Table of formation energy, elastic constant C33 and elastic constant C12 for crystals of space group R3m

We have now calculated the formation energy, elastic constant C33 and elastic constant C12 for 10 crystals of space group R3m, using SevenNet-0+D3(BJ) in SevenNet, and the results are collected in the table.

| crystal | formation energy (eV/atom) | C33 (GPa) | C12 (GPa) |
|---|---|---|---|
| SiPbAs2 | 0.0695 | 65 | 19.3 |
| ZnGeN2 | −0.1641 | 311 | 120.1 |
| HfSi6C7 | −0.2692 | 423 | 156.7 |
| AlGa4As4P | −0.3539 | 119 | 50.4 |
| Zn2PI | −0.3653 | 41 | 36.2 |
| GaAlAs2 | −0.3787 | 119 | 50.0 |
| MoTeSe | −0.5099 | 66 | 68.0 |
| Al2AsP | −0.5114 | 152 | 64.1 |
| ZnAlAsSe | −0.5452 | 117 | 49.8 |
| AlGa4N5 | −0.7981 | 373 | 132.4 |

At the top end of the formation energy column is SiPbAs2 (0.0695 eV/atom), and at the bottom end is AlGa4N5 (−0.7981 eV/atom). Knowing the formation energy of a crystal in this table tells us little about its elastic constant C12. Averaged over the 5 crystals that contain aluminium, the formation energy is −0.5175 eV/atom. The other crystals average −0.2478 eV/atom.